Each row gives one of 6 crystals of two elements, with the mean nearest-neighbour distance and Fermi velocity calculated with r2SCAN+SOC in VASP 6.6.1.

| crystal | structure | mean nearest-neighbour distance (Å) | mean Fermi velocity (×10⁵ m/s) |
|---|---|---|---|
| InRh | CsCl type | 2.780 | 4.1 |
| ScRu | CsCl type | 2.773 | 5.5 |
| PtRu | CsCl type | 2.678 | 3.6 |
| NbSe | NiAs type | 2.652 | 4.9 |
| AlRu | CsCl type | 2.585 | 5.7 |
| AlRh | CsCl type | 2.579 | 5.8 |

At 2.780 Å, the mean nearest-neighbour distance of InRh is the largest in the table. That of AlRh, at 2.579 Å, is the smallest. As a rule, the mean nearest-neighbour distance is smaller where the Fermi velocity is higher, with some exceptions. InRh runs against this: its Fermi velocity is higher than that of PtRu (4.1 ×10⁵ m/s against 3.6 ×10⁵ m/s), yet its mean nearest-neighbour distance is larger (2.780 Å against 2.678 Å).